For 10 crystals of space group P3m1 we compute the band gap, mean nearest-neighbour distance and density with PBE+D3 in SIESTA 5.4.2. The table gives the values. We take the mean atomic mass directly from the formula, not from the calculations.

| crystal | band gap (eV) | mean atomic mass (u) | mean nearest-neighbour distance (Å) | density (g/cm³) |
|---|---|---|---|---|
| Hg4TeSeS2 | 0.000 | 134 | 2.6397 | 7.53 |
| Ga2InSb2P | 0.000 | 88 | 2.5666 | 5.12 |
| Hg8Te2Se3S3 | 0.000 | 137 | 2.6371 | 7.69 |
| Ga4In2Sb4AsP | 0.000 | 92 | 2.5918 | 5.24 |
| GaInN2 | 0.247 | 53 | 2.0192 | 6.34 |
| HgPbSe2 | 0.556 | 141 | 2.7365 | 6.93 |
| AlIn2P3 | 1.181 | 58 | 2.4720 | 3.97 |
| MgSiN2 | 1.426 | 20 | 1.7954 | 3.03 |
| Ga3AlN4 | 2.260 | 37 | 1.9376 | 5.32 |
| CdI2 | 2.283 | 122 | 3.0160 | 5.61 |

The mean nearest-neighbour distance spans from 1.7954 Å for MgSiN2 to 3.0160 Å for CdI2. The mean nearest-neighbour distance and the mean atomic mass tend to move together: where the mean nearest-neighbour distance is larger, the mean atomic mass is usually higher too. A comparison of CdI2 and Hg8Te2Se3S3 runs against this tendency. CdI2 has the larger mean nearest-neighbour distance of the two (3.0160 Å against 2.6371 Å), while its mean atomic mass (122 u) is lower than that of Hg8Te2Se3S3 (137 u).